Shear modulus, elastic constant C13, elastic constant C12 and Poisson's ratio for crystals of space group R3m

Using PET-OMAD-S as implemented in UPET, the shear modulus, elastic constant C13, elastic constant C12 and Poisson's ratio were calculated for 20 crystals of space group R3m. The results are shown below.

| crystal | shear modulus (GPa) | C13 (GPa) | C12 (GPa) | Poisson's ratio |
|---|---|---|---|---|
| ScAgSeS | 11.49 | 64 | 52.6 | 0.4307 |
| Mg6HgTe7 | 9.18 | 31 | 34.4 | 0.3938 |
| InCuTeS | 14.73 | 40 | 50.5 | 0.3794 |
| AgSbSeS | 21.04 | 56 | 57.8 | 0.3619 |
| HfSiC2 | 54.58 | 100 | 94.3 | 0.3515 |
| AgSbTeSe | 20.56 | 51 | 47.2 | 0.3492 |
| Zn2Cd3Se2S3 | 20.58 | 41 | 45.5 | 0.3476 |
| MgZn4Hg3S8 | 22.91 | 46 | 46.2 | 0.3428 |
| MgZnTe2 | 15.49 | 26 | 29.0 | 0.3300 |
| InCdSbS | 18.74 | 30 | 31.3 | 0.3224 |
| AgPtRh3 | 97.04 | 139 | 166.3 | 0.3146 |
| Ge4SnTe2S3 | 18.16 | 31 | 27.0 | 0.3138 |
| GaHgSbTe | 18.43 | 29 | 27.2 | 0.3132 |
| AlInBiAs | 20.86 | 28 | 32.9 | 0.3055 |
| In5SbAs2P2 | 24.81 | 32 | 37.1 | 0.3019 |
| Mo2Si5C7 | 102.48 | 120 | 125.8 | 0.2960 |
| ZnGeN2 | 77.78 | 82 | 111.5 | 0.2887 |
| Ga3In2SbAs4 | 27.60 | 30 | 34.8 | 0.2828 |
| Sc3AlInN5 | 121.16 | 99 | 116.2 | 0.2481 |
| SiGe4SnN8 | 156.22 | 71 | 141.3 | 0.2246 |

Crystals with a higher shear modulus mostly have a lower Poisson's ratio. Check HfSiC2 and GaHgSbTe for yourself. HfSiC2 has the higher shear modulus (54.58 GPa, against 18.43 GPa for GaHgSbTe), yet its Poisson's ratio (0.3515) is higher than that of GaHgSbTe (0.3132). Looking down the shear modulus column, the largest value belongs to SiGe4SnN8 (156.22 GPa) and the smallest to Mg6HgTe7 (9.18 GPa). If we separate the 3 crystals that contain nitrogen from the rest, the mean shear modulus is 118.39 GPa for the first group and 30.51 GPa for the second.